The following table gives the volume per atom and density of states near the Fermi level of 19 crystals of space group C2/m, as calculated in the unnamed code with PBE.

| crystal | volume per atom (Å³) | DOS within 0.2 eV of the Fermi level (states/eV per atom) |
|---|---|---|
| W3Si4Ge2 | 14.25 | 0.149 |
| Si3Sn | 23.74 | 0.198 |
| Ta2Nb4C3 | 14.11 | 0.335 |
| CsYAg8 | 28.18 | 0.375 |
| Al6Co | 14.89 | 0.439 |
| Ni3Sn2Sb2 | 18.69 | 0.448 |
| MnNiPd2O4 | 11.22 | 0.460 |
| Ga4Ni3 | 14.80 | 0.475 |
| Nb4CrN5 | 10.47 | 0.498 |
| Ni3AuSn4 | 18.93 | 0.511 |
| Nb4V2C3 | 13.19 | 0.559 |
| ZnCuO2 | 9.88 | 0.587 |
| GaInAs2 | 21.65 | 0.609 |
| FeSi | 12.21 | 0.636 |
| FeCo | 11.45 | 0.735 |
| CsYMg8 | 30.08 | 0.792 |
| RhIr3 | 14.37 | 1.025 |
| Ni3Ru4 | 12.59 | 1.133 |
| Zr2V2WMo | 17.53 | 1.152 |

In this table, the volume per atom and the density of states near the Fermi level show no clear relation to each other. Two crystals with nearly equal volume per atom are W3Si4Ge2 (14.25 Å³) and RhIr3 (14.37 Å³). Their density of states near the Fermi level still differs clearly: 0.149 states/eV per atom for W3Si4Ge2, 1.025 states/eV per atom for RhIr3.